The following table gives the mean nearest-neighbour distance, minimum direct gap and electron affinity for 15 films with (001) faces. The values are results of PBEsol calculations run in the unnamed code.

| crystal | crystal structure | film | mean nearest-neighbour distance (Å) | minimum direct gap (eV) | electron affinity (eV) |
|---|---|---|---|---|---|
| BaMoO4(001) | I4_1/a | 9.5 Å | 1.92 | 3.941 | 3.02 |
| HfO2(001) | Pbca | 15.2 Å | 2.05 | 3.668 | 3.62 |
| LaScO3(001) | Pnma | 5.6 Å | 2.08 | 3.506 | 2.13 |
| WPbO4(001) | I4_1/a | 9.0 Å | 1.91 | 3.228 | 3.94 |
| Na2Be2O3(001) | P2_1/c | 12.3 Å | 1.78 | 3.111 | 1.56 |
| TaGaO4(001) | P2/c | 9.9 Å | 1.89 | 2.882 | 4.09 |
| ZnMoO4(001) | P2/c | 9.7 Å | 1.81 | 2.871 | 5.04 |
| TiO2(001) | Pnma | 13.5 Å | 1.83 | 2.794 | 3.98 |
| KAgSiO3(001) | C2/c | 7.5 Å | 1.87 | 2.345 | 2.89 |
| Ga2O3(001) | C2/m | 11.3 Å | 1.85 | 1.169 | 5.68 |
| LiAgF4(001) | P2_1/c | 8.1 Å | 1.86 | 1.149 | 7.64 |
| SnO2(001) | Pbcn | 5.2 Å | 2.00 | 0.998 | 6.39 |
| WPbS4(001) | I4_1/a | 7.8 Å | 2.30 | 0.932 | 5.14 |
| PbS(001) | rock salt | 8.9 Å | 2.85 | 0.876 | 3.56 |
| Ag2SeO4(001) | Fddd | 15.7 Å | 1.85 | 0.446 | 5.75 |

Of all crystals listed, PbS(001) shows the largest mean nearest-neighbour distance (2.85 Å). At the other end of the range stands Na2Be2O3(001), with 1.78 Å. Comparing the columns for electron affinity and mean nearest-neighbour distance reveals no consistent trend. A similar electron affinity does not imply a similar mean nearest-neighbour distance. For HfO2(001) and PbS(001), the electron affinity is 3.62 eV and 3.56 eV, respectively, while the mean nearest-neighbour distance is 2.05 Å and 2.85 Å.